On the density, effective hole mass and minimum direct gap of crystals of space group P3m1

The table below lists the density, effective hole mass and minimum direct gap of 14 crystals of space group P3m1. All values were calculated with PBE using VASP 6.6.1.

| crystal | density (g/cm³) | hole mass (mₑ) | minimum direct gap (eV) |
|---|---|---|---|
| Zn8Te3Se4S | 5.13 | 0.25 | 0.32 |
| BeCdHgTe3 | 6.14 | 0.11 | 0.37 |
| Cd5PbTe5Se | 5.57 | 0.32 | 0.50 |
| MgSnTeSe | 4.20 | 0.22 | 0.53 |
| Be2CdHgTe4 | 5.97 | 0.23 | 0.74 |
| Ca2CdHgS4 | 3.74 | 0.37 | 0.88 |
| MgGeAsN | 4.15 | 0.18 | 0.91 |
| HfSnC2 | 8.23 | 0.38 | 1.19 |
| KLiS2 | 1.84 | 1.00 | 1.20 |
| Mg6TeSe5 | 3.30 | 0.52 | 1.57 |
| NaAgBr2 | 4.61 | 1.15 | 1.70 |
| Cs3BiSbBr9 | 4.14 | 1.48 | 2.32 |
| ScAl4BN6 | 3.25 | 0.92 | 3.08 |
| LuY2ScO6 | 6.37 | 0.90 | 4.16 |

The effective hole mass and the minimum direct gap are broadly related in the same sense, a larger effective hole mass usually going with a larger minimum direct gap. The tendency does not hold for Cd5PbTe5Se and MgGeAsN. Here Cd5PbTe5Se has the larger effective hole mass (0.32 mₑ, against 0.18 mₑ for MgGeAsN), but its minimum direct gap, 0.50 eV, is smaller than the 0.91 eV found for MgGeAsN.

The largest minimum direct gap in the table is found for LuY2ScO6 (4.16 eV), and the smallest minimum direct gap for Zn8Te3Se4S (0.32 eV). Of the crystals listed, 6 contain tellurium. Their mean minimum direct gap is 0.67 eV, against 1.93 eV for the others. Volumes obtained with PBE are usually slightly larger than the measured ones, so the densities come out slightly too low.